# Computed density and volume per atom of crystals of two elements

We calculated density and volume per atom for 6 crystals of two elements. The method was PBE and the program was the unnamed code. The results are collected in the table below. One column needs no calculation at all. The mean atomic mass comes straight from the chemical formula.

| crystal | structure | density (g/cm³) | mean atomic mass (u) | volume per atom (Å³) |
|---|---|---|---|---|
| Al2P3 | P6/mmm | 2.12 | 29.38 | 23.0 |
| NbC3 | I4/mmm | 5.92 | 32.23 | 9.0 |
| ZnH5 | I4/mmm | 1.29 | 11.74 | 15.1 |
| Si3Sb2 | R-3c | 4.25 | 65.55 | 25.6 |
| La3N2 | I4/mmm | 5.00 | 88.95 | 29.5 |
| GaP4 | P4/mmm | 3.90 | 38.72 | 16.5 |

Of all the crystals here, La3N2 has the largest volume per atom, with 29.5 Å³. The smallest volume per atom is found for NbC3, with 9.0 Å³. Most crystals with a larger volume per atom also have a higher mean atomic mass. This is a tendency, not a strict rule. Not every pair fits. Compare Al2P3 (volume per atom 23.0 Å³, mean atomic mass 29.38 u) with NbC3 (volume per atom 9.0 Å³, mean atomic mass 32.23 u). The volume per atom is larger for Al2P3, and yet the mean atomic mass is lower.